The minimum optical phonon frequency, volume per atom, formation energy and maximum zone-centre phonon frequency without LO shift of crystals that contain selenium from calculation

The minimum optical phonon frequency, volume per atom, formation energy and maximum zone-centre phonon frequency without LO shift reported here for 12 crystals that contain selenium are calculated values. I obtained them with MACE-MPA-0+D3(BJ), as implemented in MACE, and list them in the table.

| crystal | min. optical phonon at Γ (cm⁻¹) | volume per atom (Å³) | formation energy (eV/atom) | max. phonon at Γ, no LO shift (cm⁻¹) |
|---|---|---|---|---|
| NbCuSe2O7 (Cmcm) | −128 | 13.6 | −1.3903 | 852.78 |
| Zr2Hf3Se10 (P-3m1) | 13 | 24.2 | −1.3682 | 231.03 |
| NbAuSe2O7 (Cmcm) | −139 | 14.3 | −1.2995 | 827.59 |
| KNbSe3 (R3m) | 34 | 26.6 | −0.7974 | 220.31 |
| Al3GaSe6 (R3) | 72 | 20.4 | −0.7258 | 312.94 |
| Al2CuAgSe4 (I-4) | 33 | 22.8 | −0.5834 | 358.72 |
| In2SeS (Pmn2_1) | 37 | 24.7 | −0.5554 | 287.84 |
| AlAgSe2 (P3m1) | 46 | 21.0 | −0.5450 | 328.83 |
| Sn5SeS9 (P3m1) | 16 | 22.6 | −0.5351 | 350.70 |
| In8Se7S (P3m1) | 11 | 29.8 | −0.5137 | 260.61 |
| ZnCdTeSe (R3m) | 29 | 28.7 | −0.4217 | 176.84 |
| Ga3Te2Se (Cm) | 37 | 27.6 | −0.3860 | 253.03 |

The volume per atom ranges from 13.6 Å³ for NbCuSe2O7 to 29.8 Å³ for In8Se7S. As a rule, though not without exception, a crystal with a larger volume per atom has a lower maximum zone-centre phonon frequency without LO shift here. I find a departure from this tendency in Al2CuAgSe4 and Al3GaSe6. The volume per atom is 22.8 Å³ for Al2CuAgSe4 and 20.4 Å³ for Al3GaSe6, so it is larger for Al2CuAgSe4, yet the maximum zone-centre phonon frequency without LO shift of Al2CuAgSe4, 358.72 cm⁻¹, is higher than the 312.94 cm⁻¹ of Al3GaSe6. A further exception is found for In8Se7S and KNbSe3: In8Se7S has the larger volume per atom (29.8 Å³ against 26.6 Å³), yet its maximum zone-centre phonon frequency without LO shift of 260.61 cm⁻¹ is higher than the 220.31 cm⁻¹ of KNbSe3. The 3 crystals that contain niobium have a mean volume per atom of 18.2 Å³, compared with 24.6 Å³ for the remaining ones. I follow the usual convention of reporting imaginary phonon frequencies as negative values. A structure with such a frequency is not stable in this form.